## Table of minimum optical phonon frequency and c-axis Drude plasma energy for crystals of space group P3m1

Calculations with PBEsol in the unnamed code yield the minimum optical phonon frequency and c-axis Drude plasma energy of the 10 crystals of space group P3m1 in the table.

```
crystal,min. optical phonon at Γ (cm⁻¹),c-axis Drude plasma energy (eV)
NbMoSi,111.52,5.840
HfWSi,110.33,2.943
TaMoCO,145.42,2.563
WGeC2,102.01,4.130
TiMoGe,139.25,3.709
TaNb2CN2,135.73,2.127
TaVMoP3,148.30,3.135
AuPdSiSb,52.72,6.020
NiCuRu2,104.37,4.990
InAuPdSn,83.50,5.601
```

Of the crystals listed, AuPdSiSb has the highest c-axis Drude plasma energy, at 6.020 eV, and TaNb2CN2 the lowest c-axis Drude plasma energy, at 2.127 eV. The c-axis Drude plasma energy and the minimum optical phonon frequency tend to move in opposite directions across the table. A counterexample is NbMoSi, whose c-axis Drude plasma energy of 5.840 eV is higher than the 4.130 eV of WGeC2, while its minimum optical phonon frequency, 111.52 cm⁻¹, is higher than the 102.01 cm⁻¹ found for WGeC2. A further exception is TaVMoP3. Its c-axis Drude plasma energy of 3.135 eV is higher than that of TaNb2CN2 (2.127 eV), yet its minimum optical phonon frequency of 148.30 cm⁻¹ is higher than the 135.73 cm⁻¹ of TaNb2CN2.

These calculations say nothing about whether all the crystals can be made. Some of them exist only on paper.